## Calculated density of states near the Fermi level and outward shift of the neighbours of selenium vacancies

This table contains 12 selenium vacancies together with their density of states near the Fermi level and outward shift of the neighbours. None of the values were taken from elsewhere, since I calculated all of them with r2SCAN+D3(BJ) in the unnamed plane-wave code.

| crystal | crystal structure | defect | DOS within 0.4 eV of the Fermi level (states/eV per atom) | mean outward shift of neighbours (Å) |
|---|---|---|---|---|
| Hf3SnSe8 | P-3m1 | Se vacancy (next to 3 Hf), cell of 35 atoms | 0.122 | 0.40 |
| GeSeS | P-3m1 | Se vacancy, cell of 53 atoms | 0.145 | 0.23 |
| AuSe | C2/m | Se vacancy (site 1 of 2), cell of 23 atoms | 0.162 | -0.26 |
| NbW3Se8 | Pmm2 | Se vacancy (site 1 of 4), cell of 23 atoms | 0.172 | -0.19 |
| Hf4TiSe8S2 | P3m1 | Se vacancy (site 3 of 8), cell of 44 atoms | 0.212 | 0.30 |
| TaSn2Se4S2 | P3m1 | Se vacancy (site 3 of 4), cell of 35 atoms | 0.265 | -0.02 |
| W2Te3Se | Pm | Se vacancy (site 1 of 2), cell of 23 atoms | 0.300 | -0.05 |
| TaPt3Se4S4 | P3m1 | Se vacancy (site 4 of 4), cell of 35 atoms | 0.302 | -0.02 |
| Pt5Te2Se8 | P-3m1 | Se vacancy (site 4 of 4), cell of 44 atoms | 0.308 | 0.00 |
| ZrHfTe2Se2 | P3m1 | Se vacancy (next to 3 Zr), cell of 23 atoms | 0.316 | 0.05 |
| Hf2TeSe2S | Pm | Se vacancy (site 1 of 2), cell of 23 atoms | 0.321 | 0.36 |
| HfTaTeSe3 | Pm | Se vacancy (site 5 of 6), cell of 23 atoms | 0.352 | 0.37 |

Comparing the density of states near the Fermi level with the outward shift of the neighbours, I did not see a consistent pattern in these crystals. The outward shift of the neighbours ranges from -0.26 Å for the Se vacancy in AuSe to 0.40 Å for the Se vacancy in Hf3SnSe8.